**Volume per atom and density of crystals that contain aluminium**

Calculations with PET-MAD-S 1.6+D3(BJ) in UPET provide the volume per atom and density of the 16 crystals that contain aluminium shown in the table below. Unlike the other quantities, the mean atomic mass is not calculated but derived from the chemical formula.

```
crystal,structure,volume per atom (Å³),mean atomic mass (u),density (g/cm³)
Al2GaIn9Te3Se9,P31m,29.4,93.78,5.297
AlAsSe2S2,P-4,26.8,53.99,3.345
Al8Te2Se3S3,P3m1,25.1,50.26,3.321
AlPS4,P-42c,24.2,31.03,2.131
Al2GaBSb2As2,Cm,22.8,65.98,4.812
Al4SbP3,R3m,22.2,40.33,3.015
Al2Ga2As3P,Amm2,21.9,56.14,4.256
Al2AsP,P3m1,21.4,39.96,3.098
ScAl2Ga3P6,P3m1,21.0,41.16,3.253
Al2Ga2AsP3,Amm2,20.7,45.16,3.625
ScAlInN3,P2_1,13.1,38.13,4.828
LaYScAlO6,R3,12.3,39.57,5.327
Al3In2N5,R3m,12.3,38.06,5.145
ScAlN2,P3m1,12.2,24.99,3.387
Sc4AlGa3N8,Cm,10.1,33.00,5.451
Al2CdGeO6,R3,9.6,33.50,5.823
```

As a rule, though with some exceptions, the crystals with a higher mean atomic mass are also those with a larger volume per atom. Al2Ga2AsP3 departs from this tendency. Its mean atomic mass is higher than that of AlPS4 (45.16 u against 31.03 u), yet its volume per atom is smaller (20.7 Å³ against 24.2 Å³). The 3 crystals that contain selenium have a mean volume per atom of 27.1 Å³, compared with 17.2 Å³ for the remainder. The volume per atom ranges from 9.6 Å³ for Al2CdGeO6 to 29.4 Å³ for Al2GaIn9Te3Se9.

A calculation of this type says nothing about whether a given crystal can be made, and some of those listed here exist only on paper.